Here we collect 19 crystals that contain sulfur and their elastic constant C11, Poisson's ratio and longitudinal speed of sound. Every value was calculated with LDA, using CP2K.

| crystal | C11 (GPa) | Poisson's ratio | longitudinal speed of sound (km/s) |
|---|---|---|---|
| GeS (rock salt) | 210.41 | 0.19 | 5.712 |
| Ge2SeS (R-3m) | 140.83 | 0.20 | 5.186 |
| BPS4 (I-4) | 88.15 | 0.22 | 5.754 |
| GeAs2Te3S (R3m) | 106.38 | 0.25 | 3.721 |
| Pb2SeS (R-3m) | 107.38 | 0.26 | 3.594 |
| PbS (rock salt) | 162.77 | 0.27 | 3.762 |
| SnS (rock salt) | 164.71 | 0.27 | 4.590 |
| Cs2CdS2O6 (R-3m) | 113.43 | 0.30 | 4.057 |
| Zn2TeS (R3m) | 111.23 | 0.30 | 4.479 |
| Zn5TeSe2S2 (I-4m2) | 125.67 | 0.31 | 4.705 |
| Na3AsS4 (I-43m) | 57.09 | 0.33 | 4.135 |
| Zn2GaAgS4 (I-42m) | 109.32 | 0.34 | 5.180 |
| CdZnS2 (P3m1) | 101.37 | 0.35 | 4.728 |
| Cd2TeS (R3m) | 78.12 | 0.36 | 3.634 |
| Cd4TeSeS2 (P3m1) | 77.22 | 0.37 | 3.740 |
| CdS (wurtzite) | 88.83 | 0.37 | 4.238 |
| Cd3HgS4 (P-43m) | 77.60 | 0.37 | 3.953 |
| Hg2TeS (R3m) | 75.43 | 0.38 | 2.976 |
| CaCdHg6S8 (P-42m) | 71.00 | 0.40 | 3.449 |

The highest Poisson's ratio in the table belongs to CaCdHg6S8 (0.40), the lowest Poisson's ratio to GeS (0.19). There is a rough trend that the elastic constant C11 is lower where the Poisson's ratio is higher. Zn5TeSe2S2 and BPS4 do not follow this. The Poisson's ratio of Zn5TeSe2S2 is higher (0.31 versus 0.22), but its elastic constant C11 of 125.67 GPa is higher than the 88.15 GPa of BPS4. The same happens with CdS and Na3AsS4. Of the two, CdS has the higher Poisson's ratio (0.37 vs. 0.33), while its elastic constant C11 (88.83 GPa) is higher than that of Na3AsS4 (57.09 GPa). Replacing one element by the next one down its group raises the Poisson's ratio each time (Zn2TeS 0.30, Cd2TeS 0.36, Hg2TeS 0.38). The mean Poisson's ratio is 0.21 for the 3 crystals that contain germanium and 0.33 for all other crystals in the table.